Computed minimum optical phonon frequency and maximum zone-centre phonon frequency without LO shift of crystals that contain silicon

This table gives the minimum optical phonon frequency and maximum zone-centre phonon frequency without LO shift of 18 crystals that contain silicon. Every value was computed with rigid-ion Morse using LAMMPS 22 Jul 2025.

| crystal | min. optical phonon at Γ (cm⁻¹) | max. phonon at Γ, no LO shift (cm⁻¹) |
|---|---|---|
| Si3SnO8 (P-4m2) | -58.71 | 1081.44 |
| Mg2SiO4 (P-3m1) | 110.79 | 888.63 |
| Si2GeSn3O12 (P2) | 46.72 | 989.95 |
| ZrSiGeO6 (P2) | -38.96 | 1073.27 |
| Zn3SiO5 (R3m) | -134.02 | 1067.08 |
| Mg2SiGeO6 (R3) | 200.15 | 892.39 |
| SnSiO4 (Pmma) | -85.72 | 1031.09 |
| SnSiO4 (C2/c) | -36.17 | 1058.46 |
| Sc2Si2O7 (Fd-3m) | -82.62 | 934.69 |
| SnSiO4 (Ima2) | -89.64 | 998.84 |
| Si2GeSnO8 (Cmmm) | -121.83 | 973.87 |
| TiSiO4 (Cc) | 33.67 | 1018.54 |
| SiO2 (C222_1) | 33.30 | 1115.49 |
| SnSiO4 (I4_1md) | -212.94 | 994.25 |
| MgSiO3 (Cm) | -155.47 | 964.25 |
| Si3SnO8 (Cmmm) | -80.46 | 995.75 |
| ZnCu2SiO4 (P-3m1) | -167.45 | 1097.82 |
| TiSi2O6 (C222) | -55.23 | 1065.27 |

SiO2 has the highest maximum zone-centre phonon frequency without LO shift in the table, at 1115.49 cm⁻¹, and Mg2SiO4 the lowest, at 888.63 cm⁻¹. In this set, knowing the maximum zone-centre phonon frequency without LO shift of a crystal says little about its minimum optical phonon frequency. A negative phonon frequency in the table represents an imaginary frequency. This shows that the structure is not stable in its present form.